This table gives the surface energy, density of states near the Fermi level, mean nearest-neighbour distance and work function of 9 films with (110) faces. All values were calculated with PBEsol using VASP 6.6.1.

```
crystal,crystal structure,film,surface energy (J/m²),DOS within 0.2 eV of the Fermi level (states/eV per atom),mean nearest-neighbour distance (Å),work function (eV)
FeCo3(110),Pmmm,4.0 Å,2.52,1.3,2.373,5.030
WMoSi4(110),P4/mmm,4.5 Å,2.43,0.7,2.518,4.479
ZrTiSi4(110),F222,8.5 Å,2.25,0.6,2.538,4.038
FeRh(110),CsCl type,8.4 Å,2.24,0.9,2.526,4.955
FeNiPt2(110),Pmmm,8.6 Å,2.02,1.1,2.582,5.315
MnAlCdCu(110),P4mm,8.0 Å,1.46,0.6,2.564,4.446
In2Pt(110),antifluorite,4.5 Å,0.98,0.5,2.725,4.344
SrCaN(110),P2/m,12.6 Å,0.59,0.4,2.399,2.235
NaLiO4(110),P2/m,7.6 Å,0.22,1.0,1.622,4.796
```

As a rule, though with some exceptions, I find a higher density of states near the Fermi level for crystals whose work function is larger. This does not hold for FeRh(110) and NaLiO4(110). Although the work function of FeRh(110) is larger (4.955 eV compared with 4.796 eV), its density of states near the Fermi level of 0.9 states/eV per atom is lower than the 1.0 states/eV per atom of NaLiO4(110). FeCo3(110) and FeRh(110) have nearly the same work function (5.030 eV and 4.955 eV), but clearly different densities of states near the Fermi level (1.3 states/eV per atom and 0.9 states/eV per atom).